Here are 10 point defects in crystals that contain cadmium with their change in volume per atom and distance to the site's neighbours. The values come from SevenNet-0 calculations run in SevenNet.

```
crystal     crystal structure                      defect  change in volume (%)  mean distance to neighbours (Å)
CdZnS2                   P3m1                       25% N                 -9.16                            2.235
CdHg5S6                    Pm                      10% Al                 -1.81                            2.320
Cd3Ni3S4                   Pm                       25% P                 -0.98                            2.114
Mg3Zn2CdO6               P3m1  Fe-doped, cell of 36 atoms                  0.31                            2.054
Cd3TeSe2                 P3m1  Bi-doped, cell of 24 atoms                  0.58                            2.819
Mg2ZnCdTe4                 Cm                    12.5% In                  0.70                            2.905
CdS                  wurtzite  Cl-doped, cell of 36 atoms                  0.95                            2.809
MgCdS2                   P3m1  As-doped, cell of 36 atoms                  1.13                            2.587
Cd5Se2S3                  R3m                      25% Sb                  1.73                            2.811
Cd3TeSeS                 P3m1                       25% I                  3.97                            3.039
```

- Crystals with a larger change in volume per atom mostly have a larger distance to the site's neighbours as well, though not in every case.
- It doesn't hold for As-doped MgCdS2 and Bi-doped Cd3TeSe2. With 1.13 % against 0.58 %, As-doped MgCdS2 has the larger change in volume per atom of the two, yet its distance to the site's neighbours (2.587 Å) is smaller than that of Bi-doped Cd3TeSe2 (2.819 Å).
- The distance to the site's neighbours ranges from 2.054 Å for Fe-doped Mg3Zn2CdO6 up to 3.039 Å for Cd3TeSeS with 25% I.
- Averaged over the 3 crystals that contain tellurium, the distance to the site's neighbours is 2.921 Å, compared with 2.419 Å for the others.